Minimum optical phonon frequency, density, maximum zone-centre phonon frequency without LO shift and mean nearest-neighbour distance in crystals that contain zirconium

This table gives calculated values of the minimum optical phonon frequency, density, maximum zone-centre phonon frequency without LO shift and mean nearest-neighbour distance for 18 crystals that contain zirconium. The calculations were carried out with PET-OMAD-S in UPET 0.3.1.

<table>
<tr><th>crystal</th><th>structure</th><th>min. optical phonon at Γ (cm⁻¹)</th><th>density (g/cm³)</th><th>max. phonon at Γ, no LO shift (cm⁻¹)</th><th>mean nearest-neighbour distance (Å)</th></tr>
<tr><td>ScZrGa2Ge2</td><td>Amm2</td><td>103.26</td><td>6.7</td><td>271.4</td><td>2.78</td></tr>
<tr><td>Zr2GaBi</td><td>Amm2</td><td>52.26</td><td>8.9</td><td>209.8</td><td>2.76</td></tr>
<tr><td>Zr2GaSb</td><td>Amm2</td><td>66.81</td><td>7.6</td><td>222.6</td><td>2.73</td></tr>
<tr><td>ZrMoSiGe</td><td>P4/mmm</td><td>42.01</td><td>7.4</td><td>323.0</td><td>2.67</td></tr>
<tr><td>ZrNiSn</td><td>half-Heusler</td><td>196.92</td><td>8.0</td><td>227.4</td><td>2.63</td></tr>
<tr><td>ZrHfC</td><td>R3m</td><td>153.24</td><td>9.4</td><td>601.5</td><td>2.26</td></tr>
<tr><td>ZrNbN2</td><td>P4/mmm</td><td>-48.80</td><td>7.9</td><td>508.8</td><td>2.23</td></tr>
<tr><td>Zr3Nb3C4</td><td>P3m1</td><td>-42.32</td><td>7.0</td><td>622.9</td><td>2.20</td></tr>
<tr><td>Zr2Nb2MoN5</td><td>R3m</td><td>84.08</td><td>8.2</td><td>571.7</td><td>2.20</td></tr>
<tr><td>ZrTa2MoC2</td><td>P3m1</td><td>43.38</td><td>11.5</td><td>667.5</td><td>2.17</td></tr>
<tr><td>Ba2ZrTiO6</td><td>P4mm</td><td>84.95</td><td>6.2</td><td>740.0</td><td>2.13</td></tr>
<tr><td>PbZrO3</td><td>P4mm</td><td>-58.85</td><td>8.0</td><td>534.9</td><td>2.13</td></tr>
<tr><td>ZrSi3Ge2C2</td><td>P3m1</td><td>-80.47</td><td>4.8</td><td>795.1</td><td>2.12</td></tr>
<tr><td>ZrNb2Si2N5</td><td>R3m</td><td>16.89</td><td>6.8</td><td>671.8</td><td>2.04</td></tr>
<tr><td>BaZrAl2O6</td><td>R32</td><td>-249.03</td><td>5.8</td><td>744.4</td><td>1.99</td></tr>
<tr><td>MgZrH6</td><td>R-3m</td><td>109.52</td><td>3.7</td><td>1283.9</td><td>1.96</td></tr>
<tr><td>ZrSi4C5</td><td>R3m</td><td>45.24</td><td>3.8</td><td>879.9</td><td>1.92</td></tr>
<tr><td>ZrSi2GeO8</td><td>P3</td><td>-42.29</td><td>2.6</td><td>1159.7</td><td>1.66</td></tr>
</table>

The highest density in the table belongs to ZrTa2MoC2 (11.5 g/cm³), while ZrSi2GeO8 has the lowest (2.6 g/cm³). In general, the maximum zone-centre phonon frequency without LO shift is lower where the density is higher, with some exceptions. The comparison of ZrTa2MoC2 with ScZrGa2Ge2 runs against this pattern. Although ZrTa2MoC2 has a higher density (11.5 g/cm³ versus 6.7 g/cm³), its maximum zone-centre phonon frequency without LO shift of 667.5 cm⁻¹ is higher than that of ScZrGa2Ge2 (271.4 cm⁻¹). Another case that runs against the tendency involves ZrHfC and Zr2GaSb. The density is higher for ZrHfC, at 9.4 g/cm³, than for Zr2GaSb, at 7.6 g/cm³, whereas the maximum zone-centre phonon frequency without LO shift is higher for ZrHfC (601.5 cm⁻¹) than for Zr2GaSb (222.6 cm⁻¹).

Imaginary phonon frequencies are listed in the table as negative numbers. Where such a value appears, the structure is not stable in the form given.